## Crystals of space group P6_3/mmc: formation energy, elastic constant C44, mean nearest-neighbour distance and density

Here we look at 12 crystals of space group P6_3/mmc. Their formation energy, elastic constant C44, mean nearest-neighbour distance and density were calculated with MACE-MPA-0 in MACE 0.3.16 and are given in the table.

<table>
<tr><th>crystal</th><th>formation energy (eV/atom)</th><th>C44 (GPa)</th><th>mean nearest-neighbour distance (Å)</th><th>density (g/cm³)</th></tr>
<tr><td>InSiPb</td><td>0.36</td><td>7</td><td>3.09</td><td>7.61</td></tr>
<tr><td>Na2AgSn</td><td>-0.16</td><td>12</td><td>3.05</td><td>4.30</td></tr>
<tr><td>GdZnTl</td><td>-0.34</td><td>41</td><td>2.93</td><td>10.06</td></tr>
<tr><td>CoCuSn</td><td>0.13</td><td>28</td><td>2.56</td><td>9.23</td></tr>
<tr><td>CoPdGe</td><td>-0.12</td><td>21</td><td>2.51</td><td>9.66</td></tr>
<tr><td>CsAsO2</td><td>-0.97</td><td>30</td><td>2.46</td><td>5.76</td></tr>
<tr><td>Hf2InN</td><td>-1.04</td><td>86</td><td>2.45</td><td>12.00</td></tr>
<tr><td>TiMo3N4</td><td>-0.67</td><td>159</td><td>2.16</td><td>8.15</td></tr>
<tr><td>WB2</td><td>-0.36</td><td>158</td><td>1.94</td><td>12.21</td></tr>
<tr><td>LiYO2</td><td>-2.97</td><td>2</td><td>1.93</td><td>3.41</td></tr>
<tr><td>CuScO2</td><td>-2.51</td><td>15</td><td>1.91</td><td>4.46</td></tr>
<tr><td>LaC6</td><td>-0.13</td><td>3</td><td>1.63</td><td>4.63</td></tr>
</table>

The elastic constant C44 and the density mostly rise together here. The tendency does not hold everywhere. Compare TiMo3N4 and GdZnTl: the elastic constant C44 is 159 GPa for TiMo3N4 and 41 GPa for GdZnTl, while the density is 8.15 g/cm³ for TiMo3N4 and 10.06 g/cm³ for GdZnTl, so the density of TiMo3N4 is lower.

The elastic constant C44 is almost identical for TiMo3N4 and WB2, 159 GPa against 158 GPa, yet their densities differ clearly, 8.15 g/cm³ against 12.21 g/cm³. The elastic constant C44 spans from 2 GPa for LiYO2 to 159 GPa for TiMo3N4.